Comparing indium-doped crystals by change in volume per atom, distance to the site's neighbours and substitution energy

Each row of the table is one of 9 indium-doped crystals, with its change in volume per atom, distance to the site's neighbours and substitution energy as obtained from SevenNet-l3i5 calculations in SevenNet 0.13.0.

| crystal | crystal structure | defect | change in volume (%) | mean distance to neighbours (Å) | substitution energy (eV) |
|---|---|---|---|---|---|
| Si6GeC | P3m1 | In-doped, cell of 32 atoms | 0.7 | 2.52 | 1.294 |
| CdS | wurtzite | In-doped, cell of 36 atoms | -0.1 | 2.52 | 0.080 |
| Cd2HgS3 | Imm2 | In-doped, −0.75% biaxial strain in the (001) plane, cell of 30 atoms | 0.0 | 2.51 | 0.078 |
| BaHfN2 | P4/nmm | In-doped, cell of 32 atoms | 0.8 | 2.30 | 4.843 |
| SiC | P6_3mc | In-doped, cell of 32 atoms | 3.3 | 2.14 | 3.597 |
| AlRu | CsCl type | In-doped, cell of 32 atoms | 1.8 | 2.70 | 2.148 |
| MgCdS2 | P3m1 | In-doped, cell of 36 atoms | 0.3 | 2.51 | 0.247 |
| Zn2AlCuTe4 | I-42m | In-doped, cell of 40 atoms | 1.1 | 2.83 | 0.368 |
| Zr3SiGe2N8 | Imm2 | In-doped, cell of 28 atoms | 0.8 | 2.26 | 4.627 |

The change in volume per atom mostly follows the substitution energy, so that a higher substitution energy tends to come with a larger change in volume per atom. This does not hold for In-doped BaHfN2 and In-doped AlRu. Although In-doped BaHfN2 has the higher substitution energy of the two (4.843 eV against 2.148 eV), its change in volume per atom is smaller, at 0.8 % against 1.8 %.

If only the 3 crystals that contain sulfur are considered, the mean substitution energy is 0.135 eV. The remaining crystals give a mean of 2.813 eV. The substitution energy ranges from 0.078 eV for In-doped Cd2HgS3 to 4.843 eV for In-doped BaHfN2. The energies listed are those of neutral defects, with atoms added or removed by exchange with the pure elements.